A table of crystals of 5 elements with formation energy, band gap and volume per atom

The formation energy, band gap and volume per atom below are computed values. We got them with PBE in GPAW 26.7.0, for 10 crystals of 5 elements. Everything is calculated except the mean atomic mass. That one you read off the formula.

| crystal | structure | formation energy (eV/atom) | mean atomic mass (u) | band gap (eV) | volume per atom (Å³) |
|---|---|---|---|---|---|
| BaSrHfTiO6 | Cm | -3.187 | 54.7 | 2.4 | 13.62 |
| Y3ZnTlAs2P2 | Cmm2 | -0.804 | 83.1 | 1.0 | 31.36 |
| AlGa2InSb2As2 | Cm | -0.230 | 84.3 | 0.0 | 28.26 |
| Ti2PdPtSiGe | Pmm2 | -0.760 | 83.0 | 0.8 | 17.39 |
| Al2In6Sb2As5P | Imm2 | -0.247 | 87.0 | 0.0 | 29.07 |
| ZrHfNbGeO8 | P222 | -2.721 | 46.9 | 0.0 | 10.83 |
| Sn2Pb2TeSe2S | Pmmm | -0.426 | 121.2 | 0.0 | 29.39 |
| HfCoRh2Ir3As4 | Pm | -0.298 | 120.0 | 0.0 | 15.52 |
| SrMnFeBiO6 | R3 | -1.710 | 50.3 | 0.2 | 12.06 |
| AlGaIn4Sb3As3 | Cm | -0.186 | 95.5 | 0.0 | 30.64 |

Put the volume per atom next to the mean atomic mass. Mostly, when one goes up, so does the other. The trend isn't perfect. Compare Y3ZnTlAs2P2 with HfCoRh2Ir3As4. Volume per atom: 31.36 Å³ and 15.52 Å³. Mean atomic mass: 83.1 u and 120.0 u. So Y3ZnTlAs2P2 has the larger volume per atom, but its mean atomic mass is lower. Which crystal has the largest volume per atom? That's Y3ZnTlAs2P2, at 31.36 Å³. The smallest belongs to ZrHfNbGeO8, at 10.83 Å³.

Measured volumes are usually slightly smaller than those from PBE. So the PBE densities are slightly too low.